**Calculated values of maximum atomic spin moments for crystals of space group R3 that contain oxygen**

We calculate the maximum atomic spin moments of 9 crystals of space group R3 that contain oxygen with r2SCAN in VASP 6.6.1, and the table below gives the results. The crystal structures come from an earlier relaxation with PBE+U. The mean atomic mass does not come from the calculations: it follows from the formula.

| crystal | max. spin moment of an atom (μB) | mean atomic mass (u) |
|---|---|---|
| Ti2CoNiO6 | 2.7 | 30.9 |
| K2VSi3O9 | 1.1 | 23.8 |
| Cr2FeBiO6 | 4.0 | 46.5 |
| Li2Ti3NiO8 | 1.7 | 24.6 |
| KFeAs3O9 | 3.7 | 33.1 |
| Fe3AsO4F3 | 3.6 | 33.0 |
| NaYMn6O8 | 4.3 | 35.6 |
| Fe3PO4F3 | 3.6 | 29.0 |
| Fe3NO4F3 | 3.6 | 27.5 |

- In most cases, a larger maximum atomic spin moment goes with a higher mean atomic mass.
- Fe3NO4F3 and Ti2CoNiO6 go against this tendency. The maximum atomic spin moment of Fe3NO4F3 is larger (3.6 μB against 2.7 μB), yet its mean atomic mass is lower (27.5 u against 30.9 u).
- The maximum atomic spin moment ranges from 1.1 μB for K2VSi3O9 to 4.3 μB for NaYMn6O8.